We list 12 crystals that contain lutetium in the table below. Each row shows the effective electron mass, density and band gap of one crystal. These values were computed with LDA in the unnamed plane-wave code.

| crystal | structure | electron mass (mₑ) | density (g/cm³) | band gap (eV) |
|---|---|---|---|---|
| LuScAl2O6 | I-42m | 1.12 | 6.64 | 3.00 |
| LaLuNb2O8 | C2 | 1.35 | 7.10 | 3.49 |
| LuYAl2O6 | I-42m | 0.66 | 7.17 | 3.72 |
| LaLuAl2O6 | I-42m | 0.70 | 7.68 | 3.78 |
| LuSc2BiO6 | P4/mmm | 0.30 | 7.69 | 1.30 |
| LaLuAl2O6 | P4/mmm | 0.49 | 7.74 | 3.18 |
| La3LuO6 | Cm | 1.40 | 7.77 | 3.78 |
| LuAl2BiO6 | P4/mmm | 0.33 | 8.98 | 2.47 |
| LuTa2InO8 | P2 | 2.02 | 9.09 | 3.65 |
| Lu3GaO6 | R3 | 0.37 | 9.55 | 3.93 |
| LuTaO4 | Pc | 1.61 | 10.00 | 3.58 |
| Lu3GaInN5 | R3m | 0.38 | 10.88 | 1.01 |

Sorting these crystals by density gives no clear pattern in the effective electron mass. The mean density is 7.64 g/cm³ for the 5 crystals that contain aluminium. It is 8.87 g/cm³ for all other crystals. LuSc2BiO6 and La3LuO6 have nearly the same density, 7.69 g/cm³ and 7.77 g/cm³. Their effective electron mass differs clearly, with 0.30 mₑ against 1.40 mₑ. Among these crystals, the density is highest for Lu3GaInN5 (10.88 g/cm³). It is lowest for LuScAl2O6 (6.64 g/cm³).

With LDA, calculated band gaps usually fall below the measured values. Measured volumes are usually slightly larger than those from LDA. So the calculated densities are slightly too high. Calculations of this kind do not show whether these crystals can be made. Some of them exist only on paper.